### Band gap and minimum optical phonon frequency in crystals that contain phosphorus, computed values

Here you find calculated band gap and minimum optical phonon frequency for 9 crystals that contain phosphorus. The method is r2SCAN, and the program is the unnamed code. Note the difference: the mean atomic mass is not computed. It is fixed by the formula.

| crystal | band gap (eV) | min. optical phonon at Γ (cm⁻¹) | mean atomic mass (u) |
|---|---|---|---|
| AlIn3P4 (P-43m) | 1.7 | 70.1 | 62 |
| SrCuP (P6_3/mmc) | 0.0 | 97.4 | 61 |
| Ga6AsPN4 (P3m1) | 0.0 | 50.3 | 48 |
| CaCu2P2 (I4/mmm) | 0.0 | -65.4 | 46 |
| Al4SbAsP2 (I-42m) | 1.3 | 114.2 | 46 |
| Ga2BP3 (Cmc2_1) | 1.4 | 103.3 | 41 |
| InP2BrO4 (P4/mmm) | 0.0 | -461.7 | 40 |
| YPO4 (I4_1/amd) | 6.6 | 117.1 | 31 |
| MgSiP2 (I-42d) | 1.6 | 132.5 | 29 |

The minimum optical phonon frequency is highest for MgSiP2 (132.5 cm⁻¹) and lowest for InP2BrO4 (-461.7 cm⁻¹). Compare the minimum optical phonon frequency and band gap columns. Mostly, where the minimum optical phonon frequency is higher, the band gap is larger too. The trend is not strict. For Al4SbAsP2 the minimum optical phonon frequency is 114.2 cm⁻¹, for AlIn3P4 it is 70.1 cm⁻¹. So Al4SbAsP2 has the higher minimum optical phonon frequency. But the band gap of Al4SbAsP2 (1.3 eV) is smaller than that of AlIn3P4 (1.7 eV).

Look at the sign of each phonon frequency. The program prints an imaginary frequency as a negative value. Such a value shows that the structure is not stable in this form.